A table of calculated net spin moment per atom and degree of spin polarisation near the Fermi level for crystals of four elements

The table lists the net spin moment per atom and degree of spin polarisation near the Fermi level of 10 crystals of four elements, calculated with PBE in FLEUR. The calculations were carried out on structures relaxed with PBEsol. Unlike the other columns, the mean atomic mass was derived from the formula rather than calculated.

<table>
<tr><th>crystal</th><th>structure</th><th>mean atomic mass (u)</th><th>net moment per atom (μB)</th><th>degree of spin polarisation (%)</th></tr>
<tr><td>HfCoNiSi2</td><td>I-4m2</td><td>70</td><td>0.12</td><td>6.48</td></tr>
<tr><td>FeMoBiP</td><td>P3m1</td><td>98</td><td>0.35</td><td>52.36</td></tr>
<tr><td>HfVCoSi2</td><td>I-4m2</td><td>69</td><td>0.36</td><td>13.09</td></tr>
<tr><td>Pr2TiCdO6</td><td>Fm-3m</td><td>54</td><td>0.41</td><td>99.49</td></tr>
<tr><td>InAgPdRe</td><td>F-43m</td><td>129</td><td>0.55</td><td>7.16</td></tr>
<tr><td>InFeAgPd</td><td>F-43m</td><td>96</td><td>0.78</td><td>48.23</td></tr>
<tr><td>MnInAgPd</td><td>F-43m</td><td>96</td><td>1.00</td><td>31.65</td></tr>
<tr><td>Nd2GaAu2Bi</td><td>P-6m2</td><td>160</td><td>1.21</td><td>95.00</td></tr>
<tr><td>Mn4Co4CN</td><td>P4/mmm</td><td>48</td><td>1.43</td><td>42.36</td></tr>
<tr><td>Gd2GaAu2Bi</td><td>P-6m2</td><td>165</td><td>2.41</td><td>18.26</td></tr>
</table>

The values gave no indication of a clear link between the degree of spin polarisation near the Fermi level and the net spin moment per atom.